For a first look at crystals of space group P6_3/mmc that contain aluminium, the table shows the mean nearest-neighbour distance and formation energy of 15 of them, as calculated with PET-OMat-S in UPET.

| crystal | mean nearest-neighbour distance (Å) | formation energy (eV/atom) |
|---|---|---|
| La3Al | 3.30 | -0.199 |
| Sc3Al | 3.07 | -0.273 |
| LiAl3 | 2.83 | -0.074 |
| TiAl3 | 2.76 | -0.325 |
| Nb2Al3Cu | 2.63 | -0.388 |
| Zr2AlN | 2.45 | -1.129 |
| AlInS3 | 2.44 | -0.726 |
| Hf4AlN3 | 2.34 | -1.469 |
| Ta3AlC2 | 2.30 | -0.600 |
| AlW2C | 2.30 | -0.009 |
| Ti2AlN | 2.27 | -1.203 |
| AlW3C2 | 2.25 | 0.072 |
| Ti3AlC2 | 2.24 | -0.812 |
| TaAl2C2 | 2.10 | -0.163 |
| ScAl3C3 | 2.07 | -0.406 |

The highest formation energy belongs to AlW3C2 (0.072 eV/atom), and the lowest to Hf4AlN3 (-1.469 eV/atom). For this set of crystals, there is no clear link between the mean nearest-neighbour distance and the formation energy. The mean nearest-neighbour distance is almost equal for Hf4AlN3 (2.34 Å) and AlW2C (2.30 Å). Their formation energy, however, differs clearly, with -1.469 eV/atom for Hf4AlN3 and -0.009 eV/atom for AlW2C.